Calculated Young's modulus, elastic constant C33 and density of crystals of space group P-31m

The entries in the table are the Young's modulus, elastic constant C33 and density of 16 crystals of space group P-31m, computed with PBEsol in the unnamed plane-wave code.

```json
[
  {"crystal": "Mn2FeAs6C6", "Young's modulus (GPa)": 15.2, "C33 (GPa)": 24.87, "density (g/cm³)": 3.908},
  {"crystal": "Y6O", "Young's modulus (GPa)": 78.4, "C33 (GPa)": 99.84, "density (g/cm³)": 4.937},
  {"crystal": "CaRu2O6", "Young's modulus (GPa)": 113.9, "C33 (GPa)": 93.60, "density (g/cm³)": 5.041},
  {"crystal": "Ti2N", "Young's modulus (GPa)": 272.4, "C33 (GPa)": 374.80, "density (g/cm³)": 5.099},
  {"crystal": "Ti6NO2", "Young's modulus (GPa)": 269.3, "C33 (GPa)": 363.30, "density (g/cm³)": 5.189},
  {"crystal": "SrSb2O6", "Young's modulus (GPa)": 122.1, "C33 (GPa)": 102.16, "density (g/cm³)": 5.429},
  {"crystal": "ZrGe2O6", "Young's modulus (GPa)": 301.0, "C33 (GPa)": 307.82, "density (g/cm³)": 5.859},
  {"crystal": "V6CN2", "Young's modulus (GPa)": 363.2, "C33 (GPa)": 462.51, "density (g/cm³)": 6.180},
  {"crystal": "SrBi2O6", "Young's modulus (GPa)": 93.5, "C33 (GPa)": 80.16, "density (g/cm³)": 6.957},
  {"crystal": "Cr2N", "Young's modulus (GPa)": 404.4, "C33 (GPa)": 446.75, "density (g/cm³)": 6.994},
  {"crystal": "CaIr2O6", "Young's modulus (GPa)": 109.5, "C33 (GPa)": 91.47, "density (g/cm³)": 7.577},
  {"crystal": "Nb6CN2", "Young's modulus (GPa)": 331.0, "C33 (GPa)": 440.40, "density (g/cm³)": 8.239},
  {"crystal": "Ag2Pd7", "Young's modulus (GPa)": 151.7, "C33 (GPa)": 290.02, "density (g/cm³)": 11.845},
  {"crystal": "Ta2C", "Young's modulus (GPa)": 387.6, "C33 (GPa)": 505.49, "density (g/cm³)": 15.231},
  {"crystal": "Ta2N", "Young's modulus (GPa)": 402.0, "C33 (GPa)": 500.22, "density (g/cm³)": 15.887},
  {"crystal": "Ni2Ir7", "Young's modulus (GPa)": 483.8, "C33 (GPa)": 655.83, "density (g/cm³)": 20.172}
]
```

The highest Young's modulus in the table belongs to Ni2Ir7 (483.8 GPa), the lowest to Mn2FeAs6C6 (15.2 GPa). Crystals with a higher Young's modulus tend to have a higher elastic constant C33 as well, although the trend is not without exceptions.

The trend does not hold for Cr2N and Ta2C. With 404.4 GPa, Cr2N has the higher Young's modulus (against 387.6 GPa for Ta2C), but its elastic constant C33 is lower: 446.75 GPa against 505.49 GPa. The mean Young's modulus is 155.4 GPa for the 7 crystals that contain oxygen and 312.4 GPa for all other crystals in the table.